Calculated electron affinity and band gap of films that contain gallium

The table below lists the electron affinity and band gap of 8 films that contain gallium, all calculated with vdW-DF-C09 in SIESTA. All calculations start from structures that were relaxed with PBEsol in a previous step.

\begin{tabular}{lrrrr}
\hline
crystal & crystal structure & film & electron affinity (eV) & band gap (eV) \\
\hline
GaInO3(0001) & R-3 & 18.8 Å & 4.7 & 1.68 \\
GaAs(11-20) & wurtzite & 6.0 Å & 4.4 & 0.86 \\
GaP(110) & zinc blende & 9.6 Å & 4.3 & 0.88 \\
AlGa5N6(10-10) & P31m & 4.8 Å & 4.2 & 1.43 \\
GaIn2As3(010) & Cc & 12.6 Å & 4.2 & 0.75 \\
AlGa2SbAs2(100) & Pmn2\_1 & 4.1 Å & 3.6 & 1.55 \\
Li3Al2GaO6(010) & C2/m & 8.5 Å & 2.7 & 3.41 \\
Ba3GaN3(0001) & P6\_3/m & 8.5 Å & 1.8 & 0.59 \\
\hline
\end{tabular}

A plot of the electron affinity against the band gap would show the points scattered without a clear trend. A mean band gap of 2.13 eV is found for the 3 crystals that contain aluminium, against 0.95 eV for all the others.